**Computed minimum direct gaps for a set of crystals of four elements**

Listed here are 7 crystals of four elements together with their minimum direct gaps, as calculated in GPAW 26.7.0 at the LDA level. The geometries come from an earlier relaxation with HSE06+D3. The mean atomic mass column is derived from the formula, not from the calculations.

```
crystal             minimum direct gap (eV)  mean atomic mass (u)
Bi6Te3Se4S2 (C2/m)                     0.88                134.45
RuC3Br2O3 (C2/m)                       2.13                 38.32
W2TeSe2S (P3m1)                        0.91                114.21
Bi6Te3Se4S2 (P-1)                      0.89                134.45
H4SeCN2 (Pmc2_1)                       2.77                 15.38
Bi6Te3Se4S2 (Cm)                       0.90                134.45
H3C4S3N (P2_1/c)                       0.78                 14.66
```

The largest minimum direct gap here belongs to H4SeCN2 (2.77 eV), and the smallest to H3C4S3N (0.78 eV). Within this set, the minimum direct gap and the mean atomic mass vary largely independently of each other. Splitting the table, the 4 crystals that contain tellurium give a mean minimum direct gap of 0.90 eV, while the others give 1.89 eV.